Below are the band gap, elastic constant C11 and minimum optical phonon frequency of 18 crystals that contain selenium. All values were calculated with PBEsol, using VASP 6.6.1.

```
crystal,structure,band gap (eV),C11 (GPa),min. optical phonon at Γ (cm⁻¹)
LiCoSe2,R-3m,0.4,154.72,158
Ba2HfSe2S2,I4/mmm,0.5,132.21,54
MgScSe2I,I-4m2,1.7,53.16,35
Be5SeS4,I-4m2,2.6,188.06,115
Zn5SeS4,R3m,1.6,122.32,42
KYSe2,R-3m,1.8,79.80,101
Zn3SeS2,I-4m2,1.7,125.96,67
CoSe2,Pa-3,0.0,268.53,103
NiBiSe,P2_13,0.0,170.28,65
Cu2SeS,P-6m2,0.0,146.34,92
Cd2TeSe,I-42d,0.5,58.05,37
Pb5TeSe4,R-3m,0.3,89.75,32
Hg4Se3S,P3m1,0.0,72.44,19
LiAuSe,P4/mmm,0.0,23.43,-86
Mg3ZnSe4,R-3m,0.8,124.25,52
MgAl2Se4,I-42m,2.0,59.40,85
CdSe2,Pa-3,0.6,81.27,36
Cd3SnSe4,P4/mmm,0.0,98.88,33
```

The highest elastic constant C11 belongs to CoSe2 (268.53 GPa), the lowest elastic constant C11 to LiAuSe (23.43 GPa). In most cases, a crystal whose minimum optical phonon frequency is higher also has a higher elastic constant C11. An exception: KYSe2, with a higher minimum optical phonon frequency than Ba2HfSe2S2 (101 cm⁻¹ against 54 cm⁻¹), has an elastic constant C11 of 79.80 GPa, which is lower than the 132.21 GPa of Ba2HfSe2S2.

Convention: a minus sign on a phonon frequency marks it as imaginary. Any such value means that the structure, as given, is not stable.